# Computed density of states near the Fermi level and work function of films with (11-20) faces

The table lists the density of states near the Fermi level and work function of 13 films with (11-20) faces, calculated with PBE in CP2K. We relax all structures with LDA before these calculations.

| crystal | crystal structure | film | DOS within 0.2 eV of the Fermi level (states/eV per atom) | work function (eV) |
|---|---|---|---|---|
| Al6NiRu(11-20) | P-6m2 | 4.2 Å | 0.37 | 4.513 |
| YTaC2(11-20) | R-3m | 6.5 Å | 0.20 | 3.027 |
| ZnCu3(11-20) | R-3m | 7.6 Å | 0.29 | 4.265 |
| HfMoCN(11-20) | P3m1 | 5.9 Å | 0.57 | 3.804 |
| CoPdO2(11-20) | R-3m | 8.4 Å | 0.46 | 4.458 |
| La2NiSi3(11-20) | P-6m2 | 4.0 Å | 0.77 | 3.784 |
| NbW2CN2(11-20) | P-6m2 | 4.3 Å | 0.71 | 4.208 |
| NbAlN2(11-20) | R-3m | 8.6 Å | 0.20 | 3.587 |
| TaNbN2(11-20) | P-6m2 | 7.3 Å | 0.49 | 4.302 |
| RuWN2(11-20) | P3m1 | 5.6 Å | 0.65 | 4.254 |
| GeSn(11-20) | NiAs type | 9.7 Å | 0.52 | 4.451 |
| TaNbC2(11-20) | R-3m | 4.7 Å | 0.55 | 4.175 |
| VMoN2(11-20) | P6_3/mmc | 6.9 Å | 0.59 | 3.854 |

We see no clear trend linking the density of states near the Fermi level to the work function in these data. Al6NiRu(11-20) has the largest work function in the table, at 4.513 eV, and YTaC2(11-20) the smallest, at 3.027 eV.